## Calculated volume per atom, formation energy, density and minimum direct gap of crystals of space group P6_3/mmc

Calculations with WC, carried out in SIESTA, yielded the volume per atom, formation energy, density and minimum direct gap of the 8 crystals of space group P6_3/mmc shown in the table.

```
crystal,volume per atom (Å³),formation energy (eV/atom),density (g/cm³),minimum direct gap (eV)
RbBiTe2,38.073,-0.66,6.0,1.33
CaHI,21.482,-1.32,4.3,3.35
RbO,20.531,-1.15,4.1,2.21
CaHBr,18.430,-1.52,3.6,3.40
YN,16.846,-1.97,5.1,0.85
CaHCl,16.517,-1.66,2.6,3.58
YAgO2,16.222,-2.45,5.9,2.75
MgO,11.342,-2.78,3.0,3.14
```

Crystals with a higher density tend to have a smaller minimum direct gap. An exception is formed by RbBiTe2 and YN: RbBiTe2 has the higher density (6.0 g/cm³ against 5.1 g/cm³), yet its minimum direct gap is larger (1.33 eV against 0.85 eV). The 3 crystals that contain calcium have a mean minimum direct gap of 3.44 eV, against 2.06 eV for the remaining ones. In the series CaHCl 3.58 eV, CaHBr 3.40 eV, CaHI 3.35 eV, one element is replaced by the next one down its group, and the minimum direct gap falls at each step.